The following table gives calculated values of distance to the site's neighbours, change in volume per atom and density of states near the Fermi level for 6 phosphorus-doped crystals. The calculations were carried out in the unnamed plane-wave code at the r2SCAN+SOC level.

\begin{tabular}{lrrrrr}
\hline
crystal & crystal structure & defect & mean distance to neighbours (Å) & change in volume (\%) & DOS within 0.4 eV of the Fermi level (states/eV per atom) \\
\hline
PaSO & half-Heusler & P-doped, cell of 24 atoms & 2.6434 & 0.54 & 1.1 \\
Sc3InN & Pm-3m & P-doped, cell of 40 atoms & 2.4099 & 3.72 & 0.5 \\
BaCu6As2 & P4/mmm & P-doped, cell of 36 atoms & 2.3428 & -0.67 & 0.3 \\
Zr2TaSiC4 & P3m1 & P-doped, cell of 32 atoms & 1.9496 & -0.09 & 0.3 \\
YB4 & P4/mbm & P-doped, cell of 40 atoms & 1.8932 & 2.48 & 0.1 \\
YC2 & I4/mmm & P-doped, cell of 24 atoms & 1.6988 & 3.09 & 0.2 \\
\hline
\end{tabular}

At the upper end of the distance to the site's neighbours values stands P-doped PaSO with 2.6434 Å, and at the lower end stands P-doped YC2 with 1.6988 Å. The distance to the site's neighbours and the density of states near the Fermi level broadly rise together: crystals whose distance to the site's neighbours is larger usually also have a higher density of states near the Fermi level. Not all crystals follow the trend, as P-doped YB4 and P-doped YC2 show. The distance to the site's neighbours is larger for P-doped YB4 (1.8932 Å versus 1.6988 Å), but the density of states near the Fermi level of P-doped YB4, 0.1 states/eV per atom, is lower than that of P-doped YC2, 0.2 states/eV per atom.